### Crystals that contain tin, calculated bulk moduli

Calculated values (PBE, the unnamed code) of the bulk moduli are tabulated for 8 crystals that contain tin. The mean atomic mass is not a calculated result. It follows from the formula.

| crystal | structure | bulk modulus (GPa) | mean atomic mass (u) |
|---|---|---|---|
| SnO2 | P4_2/mnm | 168 | 50 |
| BaSnO3 | cubic perovskite | 133 | 61 |
| ZnSnP2 | I-42d | 65 | 62 |
| SnGe3 | I4/mmm | 58 | 84 |
| SnSe | Cmcm | 23 | 99 |
| SnCl | P6_3mc | 20 | 77 |
| CsSnBr3 | Pm-3m | 19 | 98 |
| CsSnI3 | cubic perovskite | 15 | 126 |

SnO2 has the highest bulk modulus (168 GPa) and CsSnI3 the lowest bulk modulus (15 GPa). As a rule, the bulk modulus falls as the mean atomic mass rises in this table.

Against the tendency, the bulk modulus of SnGe3 is higher than that of SnCl (58 GPa against 20 GPa), although SnGe3 has the higher mean atomic mass (84 u against 77 u). The mean atomic mass of BaSnO3 (61 u) is close to that of ZnSnP2 (62 u). Their bulk moduli, 133 GPa and 65 GPa, differ clearly.